Distance to the site's neighbours and maximum atomic spin moment of point defects in crystals that contain tantalum

Below, the table shows the distance to the site's neighbours and maximum atomic spin moment of 15 point defects in crystals that contain tantalum, as we calculate them with PBE in the unnamed plane-wave code.

```
crystal      crystal structure                                           defect  mean distance to neighbours (Å)  max. spin moment of an atom (μB)
TaWSe4                       –                Fe-doped, sheet, cell of 36 atoms                            2.446                             0.000
TaNb2BiO10                Amm2                       Mo-doped, cell of 28 atoms                            1.864                             0.136
LiTaO3                     R3c                       Hg-doped, cell of 70 atoms                            2.587                             0.198
Ta2O5                     Cmmm                       As-doped, cell of 28 atoms                            2.470                             0.365
TaNbAl2N4O2                 P1                                            25% C                            1.991                             0.397
TaAlCo2                 P4/mmm                                          12.5% V                            2.660                             0.427
Ta2VSi3C6                 P3m1                                          4.17% N                            1.965                             0.583
Ta4Co2N                  Fd-3m                       Mn-doped, cell of 28 atoms                            2.754                             0.777
TiTaV2C4                  P2/c                                           25% Cr                            2.112                             1.227
TaFe2                 P6_3/mmc                       Nb-doped, cell of 36 atoms                            2.842                             1.368
TaCrMoC3                  P3m1  11.1% V, +1% biaxial strain in the (0001) plane                            2.163                             1.618
Ta3AlC2               P6_3/mmc                                           25% Fe                            2.879                             1.702
TaNb2Co8Ni                Pmm2                                         6.25% Mn                            2.589                             1.856
NaLiTaNbO6                  R3                       Co-doped, cell of 40 atoms                            2.214                             1.984
TiTaO4                  I4_1md                                         16.7% Mn                            2.134                             3.934
```

Of all the crystals here, Ta3AlC2 with 25% Fe shows the largest distance to the site's neighbours, at 2.879 Å, while Mo-doped TaNb2BiO10 shows the smallest distance to the site's neighbours, at 1.864 Å. We find no clear connection between the distance to the site's neighbours and the maximum atomic spin moment of these crystals. The distance to the site's neighbours is almost the same for Hg-doped LiTaO3 (2.587 Å) and TaNb2Co8Ni with 6.25% Mn (2.589 Å). Their maximum atomic spin moments, 0.198 μB and 1.856 μB, are clearly different.